### Computed elastic constant C44, shear modulus, mean nearest-neighbour distance and Poisson's ratio across crystals that contain zinc

For each of 7 crystals that contain zinc, the elastic constant C44, shear modulus, mean nearest-neighbour distance and Poisson's ratio were calculated with PBE+D3, using CP2K 2026.2, and are entered in the table.

| crystal | structure | C44 (GPa) | shear modulus (GPa) | mean nearest-neighbour distance (Å) | Poisson's ratio |
|---|---|---|---|---|---|
| ZnSnN2 | P-4m2 | 93 | 66 | 2.08 | 0.28 |
| ZnO | wurtzite | 33 | 38 | 2.00 | 0.37 |
| ZnIn2S4 | I-4 | 30 | 21 | 2.40 | 0.28 |
| ZnHg2Te3 | I-4m2 | 20 | 14 | 2.76 | 0.35 |
| Sr2Zn4InTl | R-3m | 14 | 14 | 3.09 | 0.32 |
| ZnSnBr6 | R3 | 6 | 10 | 2.65 | 0.28 |
| Li3Zn | Fm-3m | 19 | 9 | 2.74 | 0.32 |

In crystals whose elastic constant C44 is higher, the shear modulus is mostly higher. The trend fails for Li3Zn and Sr2Zn4InTl. Although the elastic constant C44 of Li3Zn is higher (19 GPa, against 14 GPa), its shear modulus is lower, at 9 GPa against 14 GPa.